I calculated the distance to the site's neighbours and change in volume per atom of 18 point defects in crystals that contain tin with PBEsol in GPAW, and the table below lists the results.

\begin{tabular}{lrrrr}
\hline
crystal & crystal structure & defect & mean distance to neighbours (Å) & change in volume (\%) \\
\hline
Si4GeSn2C5 & Cm & 25\% B & 1.7726 & -6.62 \\
Si2SnC3 & P3m1 & B-doped, cell of 24 atoms & 2.0683 & 0.98 \\
Si10GeSn & Cm & Al-doped, cell of 36 atoms & 2.4308 & 0.52 \\
Si6Ge5Sn & P3m1 & 16.7\% Al & 2.4986 & 1.84 \\
Sn4Se3S5 & R3m & 12.5\% Ga & 2.5340 & -2.21 \\
SiGe4Sn3 & P-43m & 25\% P & 2.5640 & -1.23 \\
Si2Ge3Sn & I-4m2 & In-doped, cell of 30 atoms & 2.5787 & -0.07 \\
Si4GeSn3 & P3m1 & 16.7\% In & 2.5890 & -0.22 \\
Cu2ZnSnS4 & I-42m & Ca-doped, cell of 32 atoms & 2.6269 & 2.95 \\
Ge7Sn & P3m1 & Sb-doped, cell of 32 atoms & 2.6436 & 0.39 \\
Cu3Sn & P6\_3/mmc & Ge-doped, cell of 24 atoms & 2.6446 & -1.76 \\
Si3Sn2 & C2/m & 25\% In & 2.6484 & -0.33 \\
Ni3Sn2S2 & R-3m & 12.5\% As & 2.6643 & -1.43 \\
Si3Ge3Sn2 & P3m1 & Bi-doped, cell of 32 atoms & 2.6838 & 1.13 \\
CuAu2Sn3 & P6\_3/mmc & 8.33\% Ga & 2.8085 & 0.26 \\
InAuSn2 & P4mm & 25\% Ag & 2.9858 & -0.16 \\
TiSn3S8 & R-3m & 12.5\% I & 3.0169 & 7.31 \\
SnTe & rock salt & Ga-doped, cell of 32 atoms & 3.0957 & -0.76 \\
\hline
\end{tabular}

In this set the change in volume per atom does not follow the distance to the site's neighbours in any clear way.